# Table of maximum atomic spin moments for crystals of space group P4/m

Below are 8 crystals of space group P4/m with their maximum atomic spin moments. The values come from calculations with PBE, run in VASP 6.6.1. Unlike the other values, the mean atomic mass follows directly from the formula.

| crystal | mean atomic mass (u) | max. spin moment of an atom (μB) |
|---|---|---|
| Fe5Rh4Ir | 88.3 | 3.19 |
| Fe5NiRh4 | 75.0 | 3.16 |
| Nb5FeRh10C4 | 79.9 | 2.97 |
| MnFeMo4B4 | 53.8 | 1.92 |
| Nb5CrRu10B4 | 78.5 | 1.63 |
| V3AsP | 51.7 | 0.98 |
| Ba4Ca3Mg13Ni4 | 50.8 | 0.00 |
| Ca7Ni4Ge13 | 60.8 | 0.00 |

Nb5FeRh10C4 and Nb5CrRu10B4 have nearly the same mean atomic mass, 79.9 u and 78.5 u. Their maximum atomic spin moment differs clearly, 2.97 μB against 1.63 μB. A higher mean atomic mass goes with a larger maximum atomic spin moment in most cases here. Compare Ca7Ni4Ge13 and V3AsP. The mean atomic mass is higher for Ca7Ni4Ge13 (60.8 u) than for V3AsP (51.7 u). The maximum atomic spin moment is smaller for Ca7Ni4Ge13 (0.00 μB) than for V3AsP (0.98 μB). Averaged over the 3 crystals that contain rhodium, the maximum atomic spin moment is 3.11 μB. For the others it is 0.91 μB.